## Volume per atom and formation energy across a set of crystals that contain indium

For 9 crystals that contain indium, we calculated the volume per atom and formation energy with PBEsol in VASP, and the results are listed in the table. The mean atomic mass follows from the formula of each crystal and was not calculated.

| crystal | structure | mean atomic mass (u) | volume per atom (Å³) | formation energy (eV/atom) |
|---|---|---|---|---|
| In2Cu3RhO6 | C2/m | 52 | 12.96 | -1.029 |
| InB5As6 | Cm | 52 | 15.62 | 0.128 |
| In2NiAg | P2/m | 99 | 19.26 | -0.093 |
| MgGaIn2 | I-4m2 | 81 | 22.00 | -0.050 |
| In7Ag | P-6m2 | 114 | 24.39 | 0.050 |
| In2CdSeS3 | P1 | 74 | 25.97 | -0.574 |
| AlIn6Sb2As5 | Cm | 95 | 29.11 | -0.167 |
| In4Sb2AsP | P222_1 | 101 | 30.59 | -0.101 |
| AlIn6Sb7 | R3 | 112 | 33.86 | -0.076 |

You will see that mean atomic mass and volume per atom tend to rise together: where the mean atomic mass is higher, the volume per atom is mostly larger as well. In2NiAg and In2CdSeS3 run against this: In2NiAg has the higher mean atomic mass (99 u against 74 u), yet its volume per atom is smaller (19.26 Å³ against 25.97 Å³). The mean volume per atom is 31.19 Å³ for the 3 crystals that contain antimony and 20.03 Å³ for all the others. Take In7Ag and AlIn6Sb7. Their mean atomic masses are close, 114 u and 112 u, while their volumes per atom are clearly apart, 24.39 Å³ and 33.86 Å³. The volume per atom runs from 12.96 Å³ for In2Cu3RhO6 up to 33.86 Å³ for AlIn6Sb7.